The table below lists the elastic constants C11 of 8 crystals of space group P-43m, as calculated with PBE in VASP 6.6.1. The mean atomic mass given in the table was not a result of the calculations but followed from the chemical formula.

```
crystal   C11 (GPa)  mean atomic mass (u)
ZnHg3Se4         58                122.88
Cd4TeSe3         54                101.77
In4P3N           99                 70.78
Rb4SnS4          25                 65.42
Ga4P3N          143                 48.23
Al4P3N          151                 26.86
Si7C            178                 26.08
B4P3N           388                 18.77
```

No crystal in the table exceeded B4P3N in elastic constant C11 (388 GPa), and none fell below Rb4SnS4 (25 GPa). A lower mean atomic mass was usually found in the crystals whose elastic constant C11 was higher. This tendency did not hold for ZnHg3Se4 and Rb4SnS4. Although ZnHg3Se4 had the higher elastic constant C11 (58 GPa against 25 GPa), its mean atomic mass of 122.88 u was higher than the 65.42 u of Rb4SnS4. For the 4 crystals in the table that contain phosphorus, the elastic constant C11 averaged 195 GPa. The remaining crystals averaged 79 GPa.